This section collects the band gap and formation energy of 12 crystals of space group P2. Every value was obtained from r2SCAN calculations carried out in the unnamed plane-wave code.

| crystal | band gap (eV) | formation energy (eV/atom) |
|---|---|---|
| TiVSi2Ge2 | 0.0 | -0.3311 |
| Ta3Mo3C5N | 0.0 | -0.3973 |
| ZrTaNbSi6 | 0.0 | -0.5017 |
| Cd6TeSe3S2 | 0.5 | -0.6430 |
| GaCuW2O8 | 0.7 | -2.0159 |
| Hg6TeSe3S2 | 0.9 | -0.1944 |
| Zn6TeSe3S2 | 1.0 | -0.6448 |
| Y2Sc2AlIn3N8 | 1.7 | -1.0696 |
| ZrSn3O8 | 3.1 | -2.3039 |
| ZrTi3O8 | 3.2 | -3.4088 |
| ZrHfTi2O8 | 3.3 | -3.5092 |
| Si3SnO8 | 4.7 | -2.4952 |

On the whole, the formation energy runs against the band gap, with crystals of larger band gap mostly showing a lower formation energy. Comparing Hg6TeSe3S2 with ZrTaNbSi6 shows a departure from the tendency: Hg6TeSe3S2 has the larger band gap (0.9 eV versus 0.0 eV) but the higher formation energy (-0.1944 eV/atom versus -0.5017 eV/atom). No steady rise or fall of the band gap is seen in Zn6TeSe3S2 1.0 eV, Cd6TeSe3S2 0.5 eV, Hg6TeSe3S2 0.9 eV, a series whose members differ only in one element taken from successive rows of the same group.